# Calculated mean nearest-neighbour distance and surface energy of films with (010) faces

For each of the 7 films with (010) faces below, the mean nearest-neighbour distance and surface energy were calculated with PBE, using VASP.

| crystal | crystal structure | film | mean nearest-neighbour distance (Å) | surface energy (J/m²) |
|---|---|---|---|---|
| AlGa2As2N(010) | Imm2 | 5.7 Å | 2.20 | 0.6 |
| Al2InP3(010) | Imm2 | 12.0 Å | 2.39 | 0.9 |
| HfTiN(010) | Cmmm | 3.8 Å | 2.10 | 2.5 |
| Hf4CN3(010) | C2/m | 6.5 Å | 2.15 | 3.0 |
| Al3Ga2Sb2As3(010) | Cm | 4.2 Å | 2.48 | 0.5 |
| In3AsP2(010) | Imm2 | 6.4 Å | 2.58 | 0.6 |
| Pt2SiGe(010) | P2_1/m | 3.7 Å | 2.46 | 0.9 |

As a rule, though not always, a higher surface energy comes with a smaller mean nearest-neighbour distance. Pt2SiGe(010) and AlGa2As2N(010) run against this trend. The surface energy of Pt2SiGe(010) is higher (0.9 J/m² versus 0.6 J/m²), while its mean nearest-neighbour distance is larger (2.46 Å versus 2.20 Å).